Crystals of space group Pmm2 that contain niobium: volume per atom and Fermi velocity

The volume per atom and Fermi velocity tabulated here were calculated for 6 crystals of space group Pmm2 that contain niobium. The calculations used r2SCAN and were run in VASP. The column for mean atomic mass follows from each formula alone and is independent of the calculations.

```
crystal	volume per atom (Å³)	mean atomic mass (u)	mean Fermi velocity (×10⁵ m/s)
MgHf2Nb	20.94	118.5	2.2
ScHf2Nb	21.52	123.7	3.3
ZrHf2Nb	21.46	135.3	3.3
TaNbP2	15.89	84.0	3.7
TaNbCN	11.16	75.0	3.8
NbPt2Mo	15.66	144.8	5.5
```

- The volume per atom ranges from 11.16 Å³ for TaNbCN up to 21.52 Å³ for ScHf2Nb.
- Crystals with a larger volume per atom tend, on the whole, to have a lower Fermi velocity.
- ScHf2Nb and MgHf2Nb illustrate an exception: the volume per atom of ScHf2Nb (21.52 Å³) is larger than that of MgHf2Nb (20.94 Å³), but the Fermi velocity of ScHf2Nb (3.3 ×10⁵ m/s) is higher than that of MgHf2Nb (2.2 ×10⁵ m/s).